Calculated change in volume per atom and substitution energy of point defects in crystals that contain nitrogen

Below are the change in volume per atom and substitution energy of 12 point defects in crystals that contain nitrogen, each obtained from a PET-OMat-S calculation in UPET 0.3.1.

```
crystal   crystal structure                                                                defect  change in volume (%)  substitution energy (eV)
LiRuN                P6_3mc  Mn-doped, +1.6% biaxial strain in the (0001) plane, cell of 24 atoms                  −1.1                     −0.60
YScInN3                Imm2                                            Ga-doped, cell of 30 atoms                  −1.0                     −0.19
Hf3C2N                 Immm                                            Ta-doped, cell of 30 atoms                  −0.7                      1.02
NbMoN2                 Pmm2                                            Ta-doped, cell of 32 atoms                  −0.1                     −0.18
NbN                 WC type                                            Sc-doped, cell of 36 atoms                   0.1                     −0.87
AlGaAsN                Pmm2                                             C-doped, cell of 32 atoms                   0.2                      1.76
Ti2CrN3               P-3m1                                            Mo-doped, cell of 24 atoms                   0.6                      2.92
Sc3InN4              I4/mmm                                            Hg-doped, cell of 32 atoms                   0.8                      2.97
MgGeN2               Pna2_1                                            Sn-doped, cell of 32 atoms                   2.3                      1.14
Zr2HfN3              I4/mmm                                            Pb-doped, cell of 30 atoms                   3.2                      6.31
Hf2TiCN2               P3m1                                             S-doped, cell of 24 atoms                   3.4                      0.48
Ti2N               I4_1/amd                                             P-doped, cell of 30 atoms                   3.9                      3.30
```

P-doped Ti2N has the largest change in volume per atom in the table (3.9 %), and Mn-doped LiRuN has the smallest change in volume per atom (−1.1 %). In most cases, the change in volume per atom is larger where the substitution energy is higher. Compare Mo-doped Ti2CrN3 and S-doped Hf2TiCN2: substitution energy 2.92 eV against 0.48 eV, change in volume per atom 0.6 % against 3.4 %. Despite the higher substitution energy, Mo-doped Ti2CrN3 has the smaller change in volume per atom. The 3 crystals that contain titanium have a mean change in volume per atom of 2.6 %, the others one of 0.4 %.